### A table of crystals of three elements with their longitudinal speed of sound, Debye temperature and density

For 9 crystals of three elements, the table gives the longitudinal speed of sound, Debye temperature and density. These are calculated values, obtained with MACE-MPA-0 in MACE. The mean atomic mass is fixed by the composition, so it is given here without any calculation.

| crystal | structure | longitudinal speed of sound (km/s) | elastic Debye temperature (K) | mean atomic mass (u) | density (g/cm³) |
|---|---|---|---|---|---|
| Fe9NiPd2 | P4/mmm | 5.5 | 380 | 64.51 | 8.50 |
| Li5TaSe5 | C2/m | 3.5 | 231 | 55.50 | 4.32 |
| TiAl2Ni | Heusler | 6.9 | 484 | 40.13 | 4.84 |
| Ni3IrSi8 | P4/mmm | 6.3 | 390 | 49.41 | 5.87 |
| LuMnHg2 | P4/mmm | 2.8 | 178 | 157.77 | 12.35 |
| GdZnTl | P6_3/mmc | 3.3 | 226 | 142.34 | 10.06 |
| Ru8Si7Ge | Cm | 6.6 | 514 | 67.36 | 8.00 |
| Mg4CdS5 | R3m | 5.6 | 310 | 36.99 | 2.58 |
| CoNi6Pt | Pmm2 | 5.5 | 413 | 75.77 | 10.84 |

There is a tendency for the Debye temperature and the longitudinal speed of sound to rise together: crystals with a higher Debye temperature usually have a higher longitudinal speed of sound. CoNi6Pt and Mg4CdS5 go against the tendency. Although the Debye temperature of CoNi6Pt is higher (413 K versus 310 K), its longitudinal speed of sound is lower than that of Mg4CdS5 (5.5 km/s versus 5.6 km/s). Of all the crystals in the table, TiAl2Ni has the highest longitudinal speed of sound, 6.9 km/s, and LuMnHg2 the lowest, 2.8 km/s. The 4 crystals that contain nickel have a mean longitudinal speed of sound of 6.0 km/s, the others one of 4.4 km/s.